This entry holds the ionisation energy, mean nearest-neighbour distance, electron affinity and band gap of 13 films with (110) faces that contain iodine, as calculated with PBE in GPAW.

| crystal | crystal structure | film | ionisation energy (eV) | mean nearest-neighbour distance (Å) | electron affinity (eV) | band gap (eV) |
|---|---|---|---|---|---|---|
| CsI(110) | CsCl type | 13.2 Å | 5.0 | 3.9851 | 1.6 | 3.356 |
| KI(110) | CsCl type | 15.4 Å | 5.0 | 3.7099 | 2.0 | 3.048 |
| CsRb2I3(110) | – | 10 Å, Rb at the surface | 5.1 | 3.9071 | 2.1 | 2.999 |
| CsK2I3(110) | – | 10 Å, K at the surface | 5.2 | 3.8245 | 2.3 | 2.867 |
| K2IBr(110) | P4/mmm | 5.9 Å | 5.3 | 3.4343 | 1.9 | 3.378 |
| Li5I3Br2(110) | – | 11 Å, Br at the surface | 5.3 | 2.7468 | 2.0 | 3.261 |
| CsRbI2(110) | – | 11 Å, Rb at the surface | 5.3 | 3.7005 | 1.9 | 3.343 |
| CsKI2(110) | – | 11 Å, K at the surface | 5.4 | 3.6109 | 2.1 | 3.301 |
| RbKIBr(110) | P4/mmm | 3.5 Å | 5.6 | 3.5379 | 1.7 | 3.910 |
| NaI(110) | rock salt | 11.3 Å | 5.6 | 3.1697 | 2.5 | 3.134 |
| CsTlI2(110) | – | 11 Å, Tl at the surface | 5.8 | 3.5573 | 3.0 | 2.752 |
| LiI(110) | rock salt | 4.3 Å | 6.1 | 2.6960 | 2.2 | 3.930 |
| LiBiI4(110) | Imma | 6.3 Å | 6.3 | 2.8620 | 4.1 | 2.245 |

On the whole, the ionisation energy falls as the mean nearest-neighbour distance rises: where the mean nearest-neighbour distance is larger, the ionisation energy is mostly lower. For CsTlI2(110) and Li5I3Br2(110) the order is different: CsTlI2(110) has the larger mean nearest-neighbour distance (3.5573 Å versus 2.7468 Å), while its ionisation energy (5.8 eV) is higher than that of Li5I3Br2(110) (5.3 eV). CsI(110) has the largest mean nearest-neighbour distance here, at 3.9851 Å, and LiI(110) the smallest, at 2.6960 Å.